## Crystals that contain oxygen: formation energy and volume per atom

Using the unnamed code with PBEsol, we computed the formation energy and volume per atom of 11 crystals that contain oxygen. The results are listed in the table.

| crystal | formation energy (eV/atom) | volume per atom (Å³) |
|---|---|---|
| SiO2 (rutile) | -2.78 | 7.855 |
| Mg3MnZn2O6 (P3m1) | -2.01 | 12.062 |
| Fe2SeO (Cmmm) | -0.49 | 13.180 |
| HfTiV2O8 (P1) | -2.83 | 10.607 |
| TiW3O8 (P2/m) | -2.22 | 10.825 |
| SrZrO3 (cubic perovskite) | -3.32 | 14.088 |
| ZnGa2SiO6 (P4/mmm) | -1.09 | 9.855 |
| Ba2VCrO6 (P4/mmm) | -2.62 | 11.791 |
| NbO2 (I4/mmm) | -2.53 | 13.326 |
| MgSc3O (Pm-3m) | -1.30 | 17.527 |
| TiGeO4 (I-4m2) | -2.39 | 11.037 |

Within this set of crystals, volume per atom and formation energy showed no clear connection. Fe2SeO and NbO2 had almost the same volume per atom (13.180 Å³ and 13.326 Å³), but their formation energy differed clearly, at -0.49 eV/atom and -2.53 eV/atom. The formation energy ranged from -3.32 eV/atom for SrZrO3 to -0.49 eV/atom for Fe2SeO.